We calculated the band gap and density of 8 crystals that contain zinc with MS1. The runs were done in VASP. The table shows the results.

| crystal | structure | band gap (eV) | density (g/cm³) |
|---|---|---|---|
| MgZn3S4 | P3m1 | 2.84 | 3.5 |
| Mg3ZnTe4 | P-43m | 2.33 | 4.1 |
| Cu2ZnSnS4 | I-4 | 0.35 | 4.5 |
| ZnCd3S4 | I-42m | 1.72 | 4.6 |
| ZnCuAgSnS4 | I-4 | 0.41 | 4.7 |
| Zn2Be3CdTe3Se3 | P31m | 1.79 | 5.2 |
| BaSrZn2O4 | Amm2 | 2.49 | 5.8 |
| BaZnO2 | Cmcm | 2.57 | 6.2 |

The band gap varies without a clear pattern as the density changes. The mean density is 4.3 g/cm³ for the crystals that contain sulfur. There are 4 of them. The mean for all other crystals is 5.3 g/cm³. The density is highest for BaZnO2 (6.2 g/cm³) and lowest for MgZn3S4 (3.5 g/cm³).